Electron affinity and band gap: results for films with (100) faces that contain tellurium

For 9 films with (100) faces that contain tellurium, electron affinity and band gap were calculated with LDA using GPAW. The results are listed below. Geometries come from an earlier relaxation with PBE.

| crystal | crystal structure | film | electron affinity (eV) | band gap (eV) |
|---|---|---|---|---|
| Pb5TeS4(100) | C2/m | 12.4 Å | 4.134 | 0.713 |
| Sr3Cd3Ge3Te8S4(100) | – | 13 Å, S at the surface | 4.850 | 0.724 |
| CdPbTe2(100) | Pmn2_1 | 9.1 Å | 4.456 | 0.774 |
| Sr3Cd3Ge3Te8Se4(100) | – | 13 Å, Se at the surface | 4.930 | 0.667 |
| Te5Se(100) | C2 | 17.5 Å | 4.777 | 0.310 |
| Cd3Te2S(100) | I-4m2 | 6.8 Å | 4.418 | 1.101 |
| SrCdGeTe4(100) | – | 13 Å, Te at the surface | 5.000 | 0.537 |
| Cd2HgTe3(100) | I-4m2 | 4.7 Å | 3.876 | 1.573 |
| YTeF(100) | P4/nmm | 6.1 Å | 3.149 | 1.240 |

Electron affinity and band gap tend to move in opposite directions: where electron affinity is larger, band gap is usually smaller. The tendency does not hold for CdPbTe2(100) and Pb5TeS4(100). With electron affinity values of 4.456 eV and 4.134 eV, the band gap of CdPbTe2(100) is larger: 0.774 eV against 0.713 eV. Sr3Cd3Ge3Te8Se4(100) and Te5Se(100) also break the tendency. Sr3Cd3Ge3Te8Se4(100) has the larger electron affinity of the two, 4.930 eV against 4.777 eV, but its band gap of 0.667 eV is larger than the 0.310 eV of Te5Se(100). At the top of the electron affinity range is SrCdGeTe4(100) with 5.000 eV. At the bottom is YTeF(100) with 3.149 eV. Averaged over the 3 crystals that contain germanium, electron affinity is 4.927 eV. Over the other crystals it is 4.135 eV.